The table below lists the change in volume per atom, distance to the site's neighbours and substitution energy of 12 phosphorus-doped crystals. I calculated all values with PET-MAD-S 1.6 in UPET 0.3.1.

\begin{tabular}{lrrrrr}
\hline
crystal & crystal structure & defect & change in volume (\%) & mean distance to neighbours (Å) & substitution energy (eV) \\
\hline
La6Bi3SbAs2 & C2/m & P-doped, cell of 36 atoms & -1.469 & 3.13 & -0.7 \\
Si3Ge4Sn3 & Cm & P-doped, cell of 30 atoms & 0.082 & 2.56 & -0.1 \\
Si7Ge & P-4m2 & P-doped, −3\% biaxial strain in the (001) plane, cell of 32 atoms & -0.430 & 2.33 & -0.1 \\
Si2Ge & P3m1 & P-doped, cell of 54 atoms & -0.326 & 2.36 & 0.1 \\
Si3Ge7 & Imm2 & P-doped, cell of 30 atoms & -0.033 & 2.40 & 0.3 \\
SiC & R-3m & P-doped, cell of 28 atoms & -1.093 & 1.85 & 0.4 \\
Nb2C & CdI2 type & P-doped, −1\% biaxial strain in the (0001) plane, cell of 27 atoms & 0.766 & 2.32 & 1.2 \\
ZnSe & Imm2 & P-doped, −0.75\% biaxial strain in the (110) plane, cell of 32 atoms & -0.319 & 2.29 & 1.6 \\
Zn5CdS6 & P3m1 & P-doped, cell of 36 atoms & 0.164 & 2.34 & 2.1 \\
Li2Mg3As2S & P4/mmm & P-doped, cell of 32 atoms & 0.813 & 2.56 & 2.1 \\
NbN & WC type & P-doped, cell of 36 atoms & 2.552 & 2.35 & 2.9 \\
HfTaN2 & P-6m2 & P-doped, cell of 36 atoms & 3.343 & 2.38 & 3.7 \\
\hline
\end{tabular}

In most cases, the crystal with the higher substitution energy also has the larger change in volume per atom. I note an exception in P-doped SiC and P-doped Si3Ge4Sn3: P-doped SiC has the higher substitution energy (0.4 eV, against -0.1 eV for P-doped Si3Ge4Sn3), while its change in volume per atom of -1.093 % is smaller than the 0.082 % of P-doped Si3Ge4Sn3. The change in volume per atom ranges from -1.469 % for P-doped La6Bi3SbAs2 up to 3.343 % for P-doped HfTaN2.

All defects here are neutral. Their energies refer to atoms exchanged with the pure elements.